Crystals that contain aluminium and their calculated band gap, mean nearest-neighbour distance and density

Calculations with PBE+D2 in Quantum ESPRESSO 7.5 have given us the band gap, mean nearest-neighbour distance and density of 10 crystals that contain aluminium, which are set out in the table below. The mean atomic mass in the table is not a result of the calculations but follows directly from the formula.

| crystal | structure | mean atomic mass (u) | band gap (eV) | mean nearest-neighbour distance (Å) | density (g/cm³) |
|---|---|---|---|---|---|
| InAlN2 | P-4m2 | 42 | 1.1 | 1.984 | 5.43 |
| AlIn3N4 | P-43m | 53 | 0.5 | 2.011 | 6.23 |
| AlNi | CsCl type | 43 | 0.0 | 2.480 | 6.06 |
| AlN | wurtzite | 20 | 4.1 | 1.898 | 3.22 |
| AlFe | CsCl type | 41 | 0.0 | 2.464 | 5.97 |
| ScAl3 | Cu3Au type | 31 | 0.0 | 2.898 | 3.04 |
| AlAs | wurtzite | 51 | 1.7 | 2.443 | 3.76 |
| AlN | zinc blende | 20 | 3.3 | 1.898 | 3.23 |
| Al3As2N | P3m1 | 41 | 0.0 | 2.174 | 3.73 |
| Al2SbAs | R3m | 63 | 0.5 | 2.499 | 4.09 |

On the whole, crystals with a higher mean atomic mass also tend to have a higher density, although the trend is not without exceptions. Against this trend, AlAs combines a higher mean atomic mass than AlFe (51 u versus 41 u) with a density that is lower (3.76 g/cm³ versus 5.97 g/cm³). That AlAs is less dense than AlFe even though its atoms are heavier follows from the volume per atom, 22.507 Å³ for AlAs against 11.522 Å³ for AlFe. With density given by mass over volume per atom, the larger volume of AlAs settles the comparison. Likewise, Al2SbAs does not follow the pattern when set beside AlNi. Its mean atomic mass is higher (63 u compared with 43 u), while its density is lower (4.09 g/cm³ compared with 6.06 g/cm³). The comparison between Al2SbAs and AlNi is decided by the space each atom occupies. The atoms of Al2SbAs are heavier, but with a volume per atom of 25.468 Å³ against 11.746 Å³ they are spread out enough that Al2SbAs ends up the less dense crystal, since density is the mean atomic mass divided by the volume per atom.

Band gaps from PBE+D2 are, as a rule, smaller than the measured ones.